For 12 crystals of space group Pnma, the mean nearest-neighbour distance and band gap were calculated with PW91 using SIESTA. The results are given below.

```
crystal	mean nearest-neighbour distance (Å)	band gap (eV)
CaH2	2.2845	3.04
CuSbS2	2.3747	0.73
MgH2	1.9939	1.96
LiMnPO4	1.7287	2.38
SrH2	2.4775	3.14
LaScO3	2.1677	3.90
YPt	2.8849	0.00
BaH2	2.6684	2.89
CuSbSe2	2.4890	0.42
PtSi	2.4533	0.00
NiSi	2.2942	0.00
CoWP	2.2603	0.00
```

In these data, the band gap gives no clear indication of the mean nearest-neighbour distance. Crystals that contain hydrogen, 4 in number, average a band gap of 2.76 eV. The rest average 0.93 eV.